We have now calculated the effective hole mass and effective electron mass for 14 crystals of four elements, using PBEsol in GPAW, and the results are collected in the table.

| crystal | structure | hole mass (mₑ) | electron mass (mₑ) |
|---|---|---|---|
| ZrTi2SnO8 | Pmm2 | 1.1 | 0.939 |
| GaCdSbS4 | I-4 | 0.8 | 0.491 |
| Zr3HfZn4O12 | R3 | 2.6 | 0.454 |
| TaNbAg2O6 | R-3 | 1.7 | 0.445 |
| LuYGe2O7 | C2 | 2.3 | 0.420 |
| MnZnCdS3 | Imm2 | 0.3 | 0.326 |
| ZrSnPb2O6 | I4mm | 0.6 | 0.319 |
| Ag5IBrCl3 | Imm2 | 0.6 | 0.210 |
| Mg3HgSeS3 | P3m1 | 0.4 | 0.177 |
| Zn5TeSeS3 | C222_1 | 0.4 | 0.129 |
| Cs2Au2Br3Cl3 | Fmm2 | 0.1 | 0.111 |
| Cu6Hg3As4S12 | R3 | 0.2 | 0.092 |
| LiIn3P2Te2 | P-4m2 | 0.2 | 0.090 |
| AlIn4As2P3 | Cm | 0.1 | 0.051 |

Of the crystals in the table, ZrTi2SnO8 has the largest effective electron mass, at 0.939 mₑ, and AlIn4As2P3 the smallest, at 0.051 mₑ. As a rough rule here, the larger the effective electron mass, the larger the effective hole mass. A case that breaks the pattern is GaCdSbS4 next to LuYGe2O7. Its effective electron mass is larger, 0.491 mₑ compared with 0.420 mₑ, and still its effective hole mass is smaller, 0.8 mₑ compared with 2.3 mₑ. The 3 crystals that contain zirconium have a mean effective electron mass of 0.571 mₑ, compared with 0.231 mₑ for the rest.